Using PET-OMAD-S as implemented in UPET 0.3.1, we computed the mean nearest-neighbour distance and surface energy of 9 films with (110) faces. The table below summarizes these values.

| crystal | crystal structure | film | mean nearest-neighbour distance (Å) | surface energy (J/m²) |
|---|---|---|---|---|
| TiVC2(110) | P4/mmm | 16.8 Å | 2.06 | 1.6 |
| Zr2CN(110) | P4/mmm | 4.7 Å | 2.17 | 1.6 |
| LuS(110) | rock salt | 7.5 Å | 2.62 | 0.8 |
| ZrTiO4(110) | C2/m | 3.7 Å | 1.86 | 0.7 |
| LiGe(110) | I4_1/a | 3.5 Å | 2.60 | 0.6 |
| MgSe(110) | zinc blende | 8.4 Å | 2.52 | 0.5 |
| ZnCdTe2(110) | I-42d | 8.9 Å | 2.64 | 0.3 |
| Rb3I2Br(110) | P4/mmm | 12.1 Å | 3.58 | 0.1 |
| CsI(110) | CsCl type | 12.7 Å | 3.85 | 0.1 |

As a rule, though not without exceptions, a higher surface energy goes along with a smaller mean nearest-neighbour distance in this set. The trend does not hold for Zr2CN(110) and ZrTiO4(110). Although the surface energy of Zr2CN(110), 1.6 J/m², is higher than that of ZrTiO4(110), 0.7 J/m², its mean nearest-neighbour distance is larger, at 2.17 Å against 1.86 Å. The mean nearest-neighbour distance ranges from 1.86 Å for ZrTiO4(110) up to 3.85 Å for CsI(110).